**Band gap, mean nearest-neighbour distance and bulk modulus of crystals that contain sulfur**

We used VASP 6.6.1 with rev-vdW-DF2 to calculate the band gap, mean nearest-neighbour distance and bulk modulus of 11 crystals that contain sulfur. The table shows what came out.

\begin{tabular}{lrrrr}
\hline
crystal & structure & band gap (eV) & mean nearest-neighbour distance (Å) & bulk modulus (GPa) \\
\hline
AlAuS2 & P4/mmm & 0.00 & 2.5581 & 99 \\
Cu2SeS & P4mm & 0.00 & 2.3397 & 37 \\
Ge2SeS & P4/mmm & 0.00 & 2.7675 & 63 \\
InS & R-3m & 0.59 & 2.5444 & 29 \\
Ga2SeS & Cm & 0.89 & 2.4116 & 25 \\
WSeS & R3m & 0.92 & 2.4603 & 55 \\
W3SeS5 & Cm & 0.93 & 2.4297 & 57 \\
Mg2In2Te2S3 & P-3m1 & 0.97 & 2.5824 & 32 \\
SO2 & Aea2 & 2.52 & 1.4528 & 10 \\
SiS2 & Ibam & 2.55 & 2.1477 & 17 \\
Li2C2SN2O & Pm & 4.04 & 1.4511 & 22 \\
\hline
\end{tabular}

Most of the time, the crystals whose bulk modulus is higher are also the ones whose mean nearest-neighbour distance is larger. This does not hold for W3SeS5 and Mg2In2Te2S3, though: the bulk modulus of W3SeS5 is higher (57 GPa compared with 32 GPa), yet its mean nearest-neighbour distance is smaller than that of Mg2In2Te2S3 (2.4297 Å compared with 2.5824 Å). The highest bulk modulus we found belongs to AlAuS2, at 99 GPa. The lowest belongs to SO2, at 10 GPa.